**C-axis Drude plasma energy, volume per atom and elastic constant C13 of crystals that contain copper**

The table contains 8 crystals that contain copper. For each crystal it shows the c-axis Drude plasma energy, volume per atom and elastic constant C13, calculated with r2SCAN in the unnamed plane-wave code.

| crystal | c-axis Drude plasma energy (eV) | volume per atom (Å³) | C13 (GPa) |
|---|---|---|---|
| AlCuAg2 (P3m1) | 7.0 | 15.399 | 78.7 |
| Al2CuPt (P3m1) | 7.2 | 14.437 | 99.1 |
| CuAgRu (P3m1) | 4.6 | 14.137 | 103.7 |
| AlCu2Pt (P-3m1) | 4.4 | 13.408 | 108.3 |
| TiCu (P4/mmm) | 5.8 | 14.022 | 128.8 |
| AlCuIr2 (P3m1) | 3.7 | 13.598 | 131.5 |
| Al2CuIr (P4/mmm) | 6.6 | 13.169 | 151.2 |
| Cu2AgIr (P4/mmm) | 6.2 | 13.478 | 173.2 |

The volume per atom and the elastic constant C13 tend to move in opposite directions: a larger volume per atom usually goes with a lower elastic constant C13. AlCuIr2 and AlCu2Pt do not follow this tendency. AlCuIr2 has the larger volume per atom (13.598 Å³ against 13.408 Å³), but its elastic constant C13 is higher (131.5 GPa against 108.3 GPa). AlCu2Pt and Cu2AgIr have nearly the same volume per atom (13.408 Å³ and 13.478 Å³), but clearly different elastic constants C13 (108.3 GPa and 173.2 GPa).